Calculated net spin moment per atom and formation energy across crystals that contain bismuth

We calculated the net spin moment per atom and formation energy of 9 crystals that contain bismuth. The method was PBEsol, and the program was VASP 6.6.1. The results fill the table below. Unlike the other values, the mean atomic mass is fixed by the formula alone.

| crystal | structure | net moment per atom (μB) | formation energy (eV/atom) | mean atomic mass (u) |
|---|---|---|---|---|
| Gd2GaAu2Bi | P-6m2 | 2.41 | −0.683 | 164.52 |
| MnCoBi | Pnma | 1.46 | 0.342 | 107.62 |
| VMnBiAs | P3m1 | 0.95 | 0.024 | 97.45 |
| Mn2CuBiSe4 | Cm | 0.00 | −0.223 | 87.29 |
| CrIrBi2O6 | P4mm | 0.29 | −1.137 | 75.82 |
| MnBiS2Cl | C2/m | 1.00 | −0.625 | 72.70 |
| Li4Fe4BiAs3 | P4mm | 0.11 | −0.332 | 57.07 |
| TiRu2BiO6 | R3 | 0.10 | −1.469 | 55.50 |
| TiAl2BiO6 | P4/mmm | 0.10 | −2.246 | 40.68 |

The formation energy ranges from −2.246 eV/atom for TiAl2BiO6 up to 0.342 eV/atom for MnCoBi. Sort the crystals by mean atomic mass, and the formation energy mostly climbs along with it. Gd2GaAu2Bi and Mn2CuBiSe4 go against the trend. The mean atomic mass is 164.52 u for Gd2GaAu2Bi and 87.29 u for Mn2CuBiSe4. But the formation energy is −0.683 eV/atom for Gd2GaAu2Bi and −0.223 eV/atom for Mn2CuBiSe4, so it is lower for Gd2GaAu2Bi. CrIrBi2O6 breaks the pattern too when set beside Li4Fe4BiAs3. It has the higher mean atomic mass of the two, 75.82 u against 57.07 u. Its formation energy of −1.137 eV/atom is still lower than the −0.332 eV/atom found for Li4Fe4BiAs3. The 3 crystals that contain oxygen have a mean formation energy of −1.617 eV/atom. The others average −0.249 eV/atom.

These are calculated results. They do not show whether all of the crystals can be made, and some of them exist only on paper.